Calculations with PBE in VASP gave the defect formation energy, density of states near the Fermi level and maximum shift of a host atom of 10 point defects in crystals that contain silicon, which the table reports.

```
crystal     crystal structure                                                                 defect  defect formation energy (eV)  DOS within 0.4 eV of the Fermi level (states/eV per atom)  max. shift of a host atom (Å)
TiNbSi4                  F222                                    Si-on-Nb antisite, cell of 36 atoms                         4.492                                                        0.4                          0.080
SnGeSiC                  P3m1                                      Sn interstitial, cell of 37 atoms                         4.426                                                        0.2                          2.029
ZrTaNb2Si8               C222                                           Nb vacancy, cell of 35 atoms                         3.699                                                        0.3                          0.195
TaSi2                    Fddd                                       B interstitial, cell of 37 atoms                         2.518                                                        0.3                          0.328
FeNiSi4                  R-3m                                    Si-on-Ni antisite, cell of 24 atoms                         2.197                                                        0.4                          0.116
Ti3TaSi4                 Pmmm                             Si vacancy (site 1 of 2), cell of 31 atoms                         1.990                                                        0.7                          0.137
Ti6Si2B                 P-62m                                     B-on-Si antisite, cell of 27 atoms                         1.621                                                        0.8                          0.091
HfCo2Si2               I4/mmm  Co vacancy, −1.5% biaxial strain in the (001) plane, cell of 24 atoms                         1.461                                                        0.6                          0.250
SiGe4Sn3                 P3m1                             Ge vacancy (site 2 of 4), cell of 31 atoms                         1.384                                                        0.2                          0.279
NbW2Si6                  C2/m                                       O interstitial, cell of 28 atoms                         0.426                                                        0.2                          0.219
```

The density of states near the Fermi level and the maximum shift of a host atom tend to move in opposite directions: where the density of states near the Fermi level is higher, the maximum shift of a host atom is mostly smaller. The B interstitial in TaSi2 and the O interstitial in NbW2Si6 depart from this tendency. The density of states near the Fermi level of the B interstitial in TaSi2 is higher (0.3 states/eV per atom against 0.2 states/eV per atom), but its maximum shift of a host atom is larger (0.328 Å against 0.219 Å). The maximum shift of a host atom ranges from 0.080 Å for the Si-on-Nb antisite in TiNbSi4 to 2.029 Å for the Sn interstitial in SnGeSiC.

The energies listed are for neutral defects, taking the pure elements as the source and sink of atoms.